**Calculated density and volume per atom for crystals that contain hafnium**

For each of 15 crystals that contain hafnium, the density and volume per atom were calculated with LDA in VASP and entered in the table below.

```
crystal    structure  density (g/cm³)  volume per atom (Å³)
HfB        rock salt            11.66                 13.48
HfNbN2        P4/mmm            11.58                 10.73
HfTi6N7       I4/mmm             7.05                  9.48
HfTi3Si4          Pm             6.10                 14.78
ScHfN2        P4/mmm             9.53                 10.96
Hf2TiAlC4       Pmmm             9.06                 10.99
HfSnSe2S2         Pm             6.26                 22.94
ZrHf2SiO8       Pmm2             8.21                 10.19
ZrHfAs4       Pmn2_1             8.69                 18.14
HfTiNbWO8         Pm             7.80                 11.19
BaCaHf2O6      I-42m             7.95                 13.17
ZrHfO4         I-42m             8.65                 10.67
HfNbC2          R-3m            10.70                 11.47
Hf2CN           C2/m            13.74                 11.57
ZrHfTi2O8       C222             5.50                 12.40
```

The largest volume per atom belongs to HfSnSe2S2 (22.94 Å³) and the smallest to HfTi6N7 (9.48 Å³). Whether the density is high or low tells little about the volume per atom of these crystals. For each crystal the density follows from the mean atomic mass divided by the volume per atom, the former in u and the latter in Å³. The factor 1.6605 converts this to g/cm³.